Computed change in volume per atom and distance to the site's neighbours for point defects in crystals that contain germanium

The following table gives calculated values of change in volume per atom and distance to the site's neighbours for 11 point defects in crystals that contain germanium. The calculations were carried out in the unnamed plane-wave code at the PBE level.

```
crystal      crystal structure                      defect  change in volume (%)  mean distance to neighbours (Å)
Si5Ge3Sn6                   Cm  Mg-doped, cell of 28 atoms                  −1.3                             2.77
Si2Ge                       Cm  In-doped, cell of 24 atoms                   2.6                             2.57
Ge                     diamond                    1.85% As                   0.9                             2.55
Ge4Sn                     C2/m                     4.17% P                   0.1                             2.52
SiGe4Sn                   P3m1  Ga-doped, cell of 24 atoms                   0.2                             2.49
Ge2Se3S                     C2                    4.17% As                  −0.6                             2.47
Si3GeSnC3                 P3m1  Ga-doped, cell of 32 atoms                  −0.6                             2.32
SiGe                      P2_1   B-doped, cell of 32 atoms                  −2.7                             2.12
In4SiGe3O14               R-3m  Sn-doped, cell of 44 atoms                   2.2                             2.08
Ge3C5                    P-43m  Si-doped, cell of 64 atoms                  −0.5                             1.90
Ge2SiN4                     Pm  Al-doped, cell of 42 atoms                   0.1                             1.86
```

In the present set, the change in volume per atom varies without any clear dependence on the distance to the site's neighbours. The change in volume per atom spans a range from −2.7 % for B-doped SiGe up to 2.6 % for In-doped Si2Ge.